### Calculated ionisation energy and electron affinity of films with (110) faces

For this exercise, 12 films with (110) faces were calculated with PBE in VASP, and the table gives their ionisation energy and electron affinity. These calculations start from structures that had already been relaxed with PBEsol.

| crystal | crystal structure | film | ionisation energy (eV) | electron affinity (eV) |
|---|---|---|---|---|
| Sc2In3N5(110) | – | 8 Å, Sc at the surface | 3.585 | 3.5 |
| ScInN2(110) | P4/mmm | 11.4 Å | 3.766 | 3.7 |
| TiNiSi(110) | half-Heusler | 7.8 Å | 4.057 | 3.9 |
| Sn(110) | diamond | 9.2 Å, H-capped | 4.508 | 3.9 |
| CaHF(110) | half-Heusler | 9.5 Å | 4.790 | 1.0 |
| ZnTe(110) | zinc blende | 8.6 Å | 5.138 | 3.2 |
| CsBr(110) | CsCl type | 12.0 Å | 5.191 | 1.2 |
| CdTe(110) | zinc blende | 9.2 Å | 5.243 | 3.7 |
| CaCl2(110) | fluorite | 4.7 Å | 6.634 | 1.9 |
| BeO(110) | P4_2/mnm | 11.4 Å | 7.139 | 1.7 |
| SiO2(110) | rutile | 14.8 Å | 7.869 | 4.0 |
| ZnF2(110) | rutile | 6.7 Å | 8.342 | 5.0 |

Looking down the electron affinity column, the largest value belongs to ZnF2(110) (5.0 eV) and the smallest to CaHF(110) (1.0 eV). For this set, the ionisation energy and the electron affinity appear to be unrelated.